**Films with (111) faces that contain indium and their work function and mean nearest-neighbour distance**

Calculations with PBE in Quantum ESPRESSO provide the work function and mean nearest-neighbour distance of 13 films with (111) faces that contain indium, which are given in the table below.

| crystal | crystal structure | film | work function (eV) | mean nearest-neighbour distance (Å) |
|---|---|---|---|---|
| InMo6(111) | – | 13 Å, In at the surface | 4.36 | 2.669 |
| In2Pt(111) | antifluorite | 3.7 Å | 3.83 | 2.765 |
| Al3In2(111) | – | 12 Å, In at the surface | 3.61 | 2.858 |
| In2Au(111) | antifluorite | 15.5 Å | 3.86 | 2.888 |
| Nb2In5(111) | – | 8 Å, Nb at the surface | 3.98 | 2.943 |
| Ti2In5(111) | – | 8 Å, Ti at the surface | 3.63 | 2.984 |
| In5Au2(111) | – | 8 Å, Au at the surface | 4.00 | 2.997 |
| LaIn3(111) | Cu3Au type | 5.5 Å | 3.36 | 3.104 |
| In(111) | bcc | 14.3 Å | 3.95 | 3.221 |
| La9Al2In(111) | – | 9 Å, Al at the surface | 2.99 | 3.384 |
| La9InSn2(111) | – | 9 Å, Sn at the surface | 3.00 | 3.432 |
| La3In(111) | – | 9 Å, In at the surface | 3.06 | 3.443 |
| La9Mg2In(111) | – | 9 Å, Mg at the surface | 3.00 | 3.464 |

Of the crystals listed, La9Mg2In(111) has the largest mean nearest-neighbour distance, 3.464 Å, and InMo6(111) the smallest, 2.669 Å. A tendency can be seen in the table: a larger work function mostly comes with a smaller mean nearest-neighbour distance. In5Au2(111) and In2Pt(111) form an exception: with work function values of 4.00 eV and 3.83 eV, the mean nearest-neighbour distance of In5Au2(111) (2.997 Å) is larger than that of In2Pt(111) (2.765 Å).